# A look at the change in volume per atom and distance to the site's neighbours of cadmium-doped crystals

What follows is a table of change in volume per atom and distance to the site's neighbours for 6 cadmium-doped crystals, all of it calculated with MACE-MPA-0 in MACE.

| crystal | crystal structure | defect | change in volume (%) | mean distance to neighbours (Å) |
|---|---|---|---|---|
| Ga | Cmce | Cd-doped, cell of 32 atoms | 0.961 | 2.84 |
| KFeSe2 | C2/c | Cd-doped, cell of 32 atoms | 4.998 | 2.65 |
| Ru3Re | P6_3/mmc | Cd-doped, cell of 24 atoms | 0.918 | 2.77 |
| AlGaAg2S4 | I-4 | Cd-doped, cell of 40 atoms | 1.617 | 2.54 |
| AlGaPN | Pmm2 | Cd-doped, cell of 32 atoms | 1.182 | 2.39 |
| GaAlSb2 | R3m | Cd-doped, +2.4% biaxial strain in the (0001) plane, cell of 28 atoms | 0.743 | 2.84 |

The 3 crystals that contain aluminium have a mean distance to the site's neighbours of 2.59 Å, the others one of 2.75 Å. I see a general tendency for the distance to the site's neighbours to be smaller when the change in volume per atom is larger. It is a tendency, not a law. The tendency does not hold for Cd-doped KFeSe2 compared with Cd-doped AlGaPN. Although the change in volume per atom of Cd-doped KFeSe2 is larger (4.998 % against 1.182 %), its distance to the site's neighbours, 2.65 Å, is larger than the 2.39 Å of Cd-doped AlGaPN.